Density, mean nearest-neighbour distance and density of states near the Fermi level for a set of crystals of space group C2/m that contain nitrogen

The density, mean nearest-neighbour distance and density of states near the Fermi level given below were computed for 7 crystals of space group C2/m that contain nitrogen at the PBEsol level, with VASP used for all runs.

| crystal | density (g/cm³) | mean nearest-neighbour distance (Å) | DOS within 0.2 eV of the Fermi level (states/eV per atom) |
|---|---|---|---|
| B2AsN | 4.3 | 1.63 | 0.1 |
| Ti4NbN5 | 6.2 | 2.09 | 0.4 |
| HfRu3N4 | 11.1 | 2.09 | 0.6 |
| HfMo4N5 | 10.2 | 2.11 | 0.4 |
| ZrNb4N5 | 8.2 | 2.17 | 0.4 |
| HfMo3N4 | 10.6 | 2.17 | 0.4 |
| TaNbN2 | 12.0 | 2.19 | 0.2 |

Where a crystal has a larger mean nearest-neighbour distance than another, its density is in most cases higher as well. An exception is found for ZrNb4N5 and HfRu3N4: ZrNb4N5 has the larger mean nearest-neighbour distance of the two (2.17 Å against 2.09 Å), yet its density is lower (8.2 g/cm³ against 11.1 g/cm³). The density of ZrNb4N5 (8.2 g/cm³) and that of TaNbN2 (12.0 g/cm³) differ clearly, even though their mean nearest-neighbour distance is almost the same (2.17 Å and 2.19 Å). In terms of mean nearest-neighbour distance, TaNbN2 comes out on top with 2.19 Å, and B2AsN at the bottom with 1.63 Å.